Calculated defect formation energy and gap between filled and empty levels of point defects in crystals that contain germanium

For 9 point defects in crystals that contain germanium, we calculated the defect formation energy and gap between filled and empty levels with PBE, using ABINIT, and gathered the results in the table.

| crystal | crystal structure | defect | defect formation energy (eV) | gap between filled and empty levels (eV) |
|---|---|---|---|---|
| Si7Ge | P-43m | Ge vacancy, cell of 31 atoms | 3.7 | 0.0 |
| Ge2SiN4 | Cc | N interstitial, cell of 29 atoms | 3.6 | 0.3 |
| Si3Ge2O10 | Imm2 | Ge-on-Si antisite (site 1 of 2), cell of 30 atoms | 3.5 | 4.2 |
| Si3Ge | R-3m | Ge vacancy, cell of 31 atoms | 3.2 | 0.0 |
| Si5GeN8 | Pm | Ge-on-Si antisite (site 2 of 5), cell of 28 atoms | 2.3 | 3.7 |
| Si4Ge | Cm | Cu interstitial, cell of 31 atoms | 1.5 | 0.0 |
| SiGe5N8 | Pm | O interstitial, cell of 29 atoms | 1.3 | 2.2 |
| SiGeSnN4 | Pm | Sn-on-Ge antisite (site 1 of 2), cell of 28 atoms | 1.2 | 1.4 |
| Si2GeSn3N8 | Pm | Li interstitial, cell of 29 atoms | -1.0 | 0.0 |

There is no clear trend linking defect formation energy and gap between filled and empty levels among these crystals.

These are neutral defects, and any atom added or removed is exchanged with its pure element.